Crystals of three elements: density of states near the Fermi level and Fermi velocity

The density of states near the Fermi level and Fermi velocity of 7 crystals of three elements are shown below. They were computed with SIESTA at the vdW-DF2 level. The geometries come from an earlier relaxation with PBEsol.

```
crystal           DOS within 0.2 eV of the Fermi level (states/eV per atom)  mean Fermi velocity (×10⁵ m/s)
KVS2 (R3m)                                                              1.0                           0.793
Co2SiGe (P4/mmm)                                                        0.8                           2.964
TaMoC2 (Imm2)                                                           0.6                           3.334
TiAl2Ag (P-6m2)                                                         0.5                           3.745
HfTiGe2 (Amm2)                                                          0.4                           3.805
WSiGe (I4mm)                                                            0.2                           4.842
AlCuAg (P3m1)                                                           0.3                           9.618
```

Crystals with a higher Fermi velocity mostly have a lower density of states near the Fermi level. AlCuAg goes against this tendency when set beside WSiGe. Its Fermi velocity is higher (9.618 ×10⁵ m/s against 4.842 ×10⁵ m/s). Its density of states near the Fermi level is higher (0.3 states/eV per atom against 0.2 states/eV per atom).